### Computed mean nearest-neighbour distance and surface energy of selected films with (100) faces

Below are the mean nearest-neighbour distance and surface energy of 15 films with (100) faces. None of these values is measured: each was calculated with SevenNet-0, using SevenNet.

| crystal | crystal structure | film | mean nearest-neighbour distance (Å) | surface energy (J/m²) |
|---|---|---|---|---|
| HfO2(100) | P4_2/nmc | 7.2 Å | 2.0273 | 0.971 |
| P3N5(100) | Imm2 | 5.2 Å | 1.5587 | 1.472 |
| ZnSnO3(100) | C2/m | 12.6 Å | 1.9833 | 0.558 |
| Si3GeC2(100) | C2 | 15.2 Å | 1.9469 | 0.899 |
| WMo(100) | Cmmm | 11.0 Å | 2.6615 | 4.248 |
| SiO2(100) | rutile | 12.6 Å | 1.7552 | 1.049 |
| ZrGa3(100) | I4/mmm | 5.8 Å | 2.8032 | 1.203 |
| Fe3Ni2(100) | C2/m | 5.7 Å | 2.3462 | 1.456 |
| TiVSi2Ge2(100) | C2 | 4.2 Å | 2.5357 | 1.110 |
| ZrNiGe2(100) | Pmn2_1 | 5.9 Å | 2.4996 | 1.168 |
| ZrO2(100) | P4_2/nmc | 5.4 Å | 2.1074 | 1.455 |
| AgTe2Se(100) | I4/mmm | 8.8 Å | 2.8164 | 0.135 |
| NaBiSeS(100) | Pmn2_1 | 6.3 Å | 2.7175 | 0.179 |
| Sr2CuO3(100) | Immm | 7.1 Å | 2.0864 | 1.057 |
| Ti2NbN3(100) | C2/m | 6.5 Å | 2.0737 | 0.916 |

The largest mean nearest-neighbour distance here is that of AgTe2Se(100), 2.8164 Å, and the smallest is found for P3N5(100), 1.5587 Å. The mean nearest-neighbour distance and the surface energy do not appear to be related in any clear way for these crystals.